For 7 crystals that contain gallium, the table lists the volume per atom, formation energy and band gap as computed with r2SCAN+D3(BJ). I ran all calculations in VASP.

```
crystal,volume per atom (Å³),formation energy (eV/atom),band gap (eV)
Ga2B2PN3 (P3m1),11.7,-0.1494,0.0
Ga2In2AsN3 (Pm),17.7,-0.0524,0.0
GaInTeSe (P-3m1),29.9,-0.4722,0.4
Ga2CdBi2 (Cmmm),26.1,0.2174,0.0
Ga3SbTe4Se2 (Pm),28.2,-0.2903,0.5
Ga2In6Te3Se5 (Pm),30.7,-0.5421,0.6
GaInS2 (P3m1),23.8,-0.7486,1.5
```

I find a mean band gap of 0.6 eV for the 4 crystals that contain indium, and of 0.2 eV for all others. A larger band gap mostly goes along with a lower formation energy in this set. An exception is found for Ga3SbTe4Se2 and GaInTeSe: the band gap of Ga3SbTe4Se2 is larger (0.5 eV against 0.4 eV), yet its formation energy is higher (-0.2903 eV/atom against -0.4722 eV/atom).